Listed below are 6 crystals that contain fluorine together with their net spin moment per atom and band gap. The values come from rSCAN calculations performed in VASP 6.6.1. The geometries were taken from an earlier relaxation performed with r2SCAN. Calculations of this kind do not show whether all of these crystals can be made, and some of them exist only on paper.

| crystal | net moment per atom (μB) | band gap (eV) |
|---|---|---|
| HfVF6 (Fm-3m) | 0.0 | 2.49 |
| Cs4CdNi3F12 (R-3m) | 0.3 | 2.89 |
| TiVF6 (Fm-3m) | 0.0 | 0.49 |
| ZrVF6 (Fm-3m) | 0.0 | 1.73 |
| Cs4MnNi3F12 (R-3m) | 0.6 | 2.26 |
| Rb2NaCoF6 (Fm-3m) | 0.4 | 0.00 |

A mean net spin moment per atom of 0.0 μB is found for the 3 crystals that contain vanadium, against 0.4 μB for all other entries. The band gaps and net spin moments per atom listed here do not follow each other in any evident way.